The elastic constant C44, mean nearest-neighbour distance and elastic constant C11 of crystals of space group P-62m

We calculate the elastic constant C44, mean nearest-neighbour distance and elastic constant C11 of 13 crystals of space group P-62m with MACE-MPA-0 in MACE, and the following table reports the results.

```json
[
  {"crystal": "Y3TiO6", "C44 (GPa)": 24.4, "mean nearest-neighbour distance (Å)": 2.060, "C11 (GPa)": 107.5},
  {"crystal": "LaInPd", "C44 (GPa)": 38.2, "mean nearest-neighbour distance (Å)": 2.983, "C11 (GPa)": 99.8},
  {"crystal": "Sc6TiTe2", "C44 (GPa)": 41.2, "mean nearest-neighbour distance (Å)": 2.921, "C11 (GPa)": 78.2},
  {"crystal": "Sc6VTe2", "C44 (GPa)": 43.6, "mean nearest-neighbour distance (Å)": 2.877, "C11 (GPa)": 89.0},
  {"crystal": "Ta2MoN3", "C44 (GPa)": 76.1, "mean nearest-neighbour distance (Å)": 2.040, "C11 (GPa)": 267.6},
  {"crystal": "NiPtSi", "C44 (GPa)": 78.5, "mean nearest-neighbour distance (Å)": 2.406, "C11 (GPa)": 267.2},
  {"crystal": "Ni6SiGe2", "C44 (GPa)": 91.8, "mean nearest-neighbour distance (Å)": 2.369, "C11 (GPa)": 286.6},
  {"crystal": "ZrMoSi", "C44 (GPa)": 103.4, "mean nearest-neighbour distance (Å)": 2.637, "C11 (GPa)": 330.8},
  {"crystal": "TiPdSi", "C44 (GPa)": 105.3, "mean nearest-neighbour distance (Å)": 2.524, "C11 (GPa)": 222.9},
  {"crystal": "TaPdSi", "C44 (GPa)": 144.2, "mean nearest-neighbour distance (Å)": 2.498, "C11 (GPa)": 285.1},
  {"crystal": "TaMo2N3", "C44 (GPa)": 147.3, "mean nearest-neighbour distance (Å)": 2.197, "C11 (GPa)": 607.8},
  {"crystal": "TaW2N3", "C44 (GPa)": 148.7, "mean nearest-neighbour distance (Å)": 2.183, "C11 (GPa)": 716.3},
  {"crystal": "CoMoSi", "C44 (GPa)": 173.3, "mean nearest-neighbour distance (Å)": 2.376, "C11 (GPa)": 372.8}
]
```

Among these crystals, CoMoSi has the highest elastic constant C44, 173.3 GPa, and Y3TiO6 the lowest, 24.4 GPa. Crystals with a higher elastic constant C11 mostly have a higher elastic constant C44 as well. Y3TiO6 and Sc6TiTe2 depart from the trend. With an elastic constant C11 of 107.5 GPa, Y3TiO6 exceeds Sc6TiTe2 (78.2 GPa), yet the elastic constant C44 of Y3TiO6, 24.4 GPa, is lower than that of Sc6TiTe2, 41.2 GPa. Averaged over the 4 crystals that contain tantalum, the elastic constant C44 is 129.1 GPa. For the rest of the table it is 77.7 GPa.